**Mean nearest-neighbour distance and band gap of crystals of space group C2: calculated values**

This table collects mean nearest-neighbour distance and band gap for 19 crystals of space group C2, all obtained from r2SCAN calculations in GPAW 26.7.0.

| crystal | mean nearest-neighbour distance (Å) | band gap (eV) |
|---|---|---|
| ZrHfSi2Ge2 | 2.6804 | 0.00 |
| Zr2HfTiSi4Ge4 | 2.6486 | 0.00 |
| ZrTiSi3Ge | 2.6189 | 0.00 |
| HfTiSi3Ge | 2.6074 | 0.00 |
| Ta2SiGe3 | 2.5871 | 0.00 |
| Nb4As3P | 2.5861 | 0.00 |
| TiNbSi2Ge2 | 2.5818 | 0.00 |
| TiTaSi2Ge2 | 2.5774 | 0.00 |
| ZrWSi2Ge2 | 2.5738 | 0.00 |
| TaAl2W3Mo2 | 2.5716 | 0.00 |
| Zn4Hg2Te4SeS | 2.5572 | 0.70 |
| TiVSi2Ge2 | 2.5386 | 0.00 |
| ZnAlInTe2S2 | 2.4186 | 1.39 |
| Si3Ge | 2.3952 | 1.29 |
| K2Hg3Ge2S8 | 2.3942 | 1.83 |
| MgZnFe2F10 | 1.9220 | 2.14 |
| Zr3Ge3N8 | 1.8910 | 2.02 |
| TiGe4SnO12 | 1.7696 | 3.78 |
| B3AsO6 | 1.4090 | 5.12 |

Crystals with a larger band gap mostly have a smaller mean nearest-neighbour distance. One exception is Zn4Hg2Te4SeS against TiVSi2Ge2: Zn4Hg2Te4SeS has the larger band gap (0.70 eV against 0.00 eV), yet its mean nearest-neighbour distance is larger (2.5572 Å against 2.5386 Å).

ZrHfSi2Ge2 has the largest mean nearest-neighbour distance in the table, 2.6804 Å, and B3AsO6 the smallest, 1.4090 Å. The series TiVSi2Ge2 2.5386 Å, TiNbSi2Ge2 2.5818 Å, TiTaSi2Ge2 2.5774 Å replaces one element by the next one down its group. The mean nearest-neighbour distance does not change monotonically.